The table below lists maximum atomic spin moment and density of states near the Fermi level for 6 point defects in crystals that contain barium, calculated with PBE in Quantum ESPRESSO.

```json
[
  {"crystal": "Ba3ZrRu2O9", "crystal structure": "P6_3/mmc", "defect": "Pb-doped, cell of 30 atoms", "max. spin moment of an atom (μB)": 0.52, "DOS within 0.4 eV of the Fermi level (states/eV per atom)": 0.40},
  {"crystal": "BaCo2As2", "crystal structure": "I4/mmm", "defect": "10% Zn", "max. spin moment of an atom (μB)": 0.56, "DOS within 0.4 eV of the Fermi level (states/eV per atom)": 0.80},
  {"crystal": "BaPtSi", "crystal structure": "P2_13", "defect": "Fe-doped, cell of 24 atoms", "max. spin moment of an atom (μB)": 2.04, "DOS within 0.4 eV of the Fermi level (states/eV per atom)": 0.40},
  {"crystal": "BaCr2As2", "crystal structure": "I4/mmm", "defect": "Cs-doped, cell of 25 atoms", "max. spin moment of an atom (μB)": 2.35, "DOS within 0.4 eV of the Fermi level (states/eV per atom)": 0.66},
  {"crystal": "Ba2NbFeO6", "crystal structure": "P4/mmm", "defect": "8.33% F", "max. spin moment of an atom (μB)": 3.26, "DOS within 0.4 eV of the Fermi level (states/eV per atom)": 0.22},
  {"crystal": "Ba2FeMoO6", "crystal structure": "Fm-3m", "defect": "V-doped, cell of 40 atoms", "max. spin moment of an atom (μB)": 3.63, "DOS within 0.4 eV of the Fermi level (states/eV per atom)": 0.19}
]
```

In most pairs of crystals, the one with the larger maximum atomic spin moment has the lower density of states near the Fermi level. For Cs-doped BaCr2As2 and Pb-doped Ba3ZrRu2O9 the order is different: Cs-doped BaCr2As2 has the larger maximum atomic spin moment (2.35 μB versus 0.52 μB), while its density of states near the Fermi level (0.66 states/eV per atom) is higher than that of Pb-doped Ba3ZrRu2O9 (0.40 states/eV per atom). Averaged over the 3 crystals that contain oxygen, the density of states near the Fermi level is 0.27 states/eV per atom. For the rest it is 0.62 states/eV per atom. BaCo2As2 with 10% Zn has the highest density of states near the Fermi level here, at 0.80 states/eV per atom, and V-doped Ba2FeMoO6 the lowest, at 0.19 states/eV per atom.